## Calculated minimum direct gaps of crystals of space group R-3c that contain oxygen

For 8 crystals of space group R-3c that contain oxygen, we calculated the minimum direct gaps with PBE0@PBE, using GPAW, and collect the results in the following table. Before these calculations, the structures were relaxed with a different method, PBEsol. Unlike the other columns, the mean atomic mass does not come from the calculations but simply from the formula.

<table>
<tr><th>crystal</th><th>minimum direct gap (eV)</th><th>mean atomic mass (u)</th></tr>
<tr><td>CaCO3</td><td>8.15</td><td>20.0</td></tr>
<tr><td>Al2O3</td><td>8.69</td><td>20.4</td></tr>
<tr><td>YAlO3</td><td>7.82</td><td>32.8</td></tr>
<tr><td>Ga2O3</td><td>5.32</td><td>37.5</td></tr>
<tr><td>LuBO3</td><td>8.30</td><td>46.8</td></tr>
<tr><td>LiTaO3</td><td>5.87</td><td>47.2</td></tr>
<tr><td>In2O3</td><td>3.37</td><td>55.5</td></tr>
<tr><td>TaAgO3</td><td>4.53</td><td>67.4</td></tr>
</table>

Among the crystals in the table, Al2O3 has the largest minimum direct gap (8.69 eV) and In2O3 has the smallest minimum direct gap (3.37 eV). Looking down the table, one sees that the minimum direct gap mostly runs opposite to the mean atomic mass: crystals with a higher mean atomic mass usually have a smaller minimum direct gap.

LuBO3 is an exception to this trend: its mean atomic mass is higher than that of YAlO3 (46.8 u against 32.8 u), yet its minimum direct gap is larger (8.30 eV against 7.82 eV). Although the mean atomic mass of LuBO3 (46.8 u) is close to that of LiTaO3 (47.2 u), the two differ clearly in minimum direct gap, with 8.30 eV and 5.87 eV. Consider Al2O3 8.69 eV, Ga2O3 5.32 eV, In2O3 3.37 eV. Here one element is exchanged for the one below it in the same group, and each exchange lowers the minimum direct gap.